# Crystals of space group P-4m2 and their calculated density of states near the Fermi level and mean nearest-neighbour distance

Using VASP at the PBE level, the density of states near the Fermi level and mean nearest-neighbour distance were computed for 15 crystals of space group P-4m2, and the table below reports them.

```
crystal,DOS within 0.2 eV of the Fermi level (states/eV per atom),mean nearest-neighbour distance (Å)
Mg2CuAgAs2,0.08,2.6945
Cu2AsF,0.28,2.2325
AlSbAs2,0.35,2.5791
HfSiGe2,0.44,2.4967
Pb3C,0.55,2.5764
Zr2Mn3Fe3N2,0.63,2.0799
Sc2Ni3Ru3C2,0.65,2.1385
TiNbO4,0.65,1.9645
La3V3Tl2C2,0.73,2.4636
La2MoSbS2,0.77,2.8699
La2MoSbSe2,0.82,2.9526
Ti3C2F,0.83,2.1954
V3C2F,0.84,2.1043
TiNbAl3Cu3,0.98,2.7069
Sr3Mg2Zr3,1.30,3.2634
```

Sorting the table by density of states near the Fermi level does not bring the mean nearest-neighbour distance into any recognisable order. The comparison of La2MoSbSe2 with Ti3C2F shows that nearly equal density of states near the Fermi level (0.82 states/eV per atom against 0.83 states/eV per atom) can come with a clearly different mean nearest-neighbour distance (2.9526 Å against 2.1954 Å).

The calculations say nothing about whether each of these crystals can be made, and a number of them exist only on paper.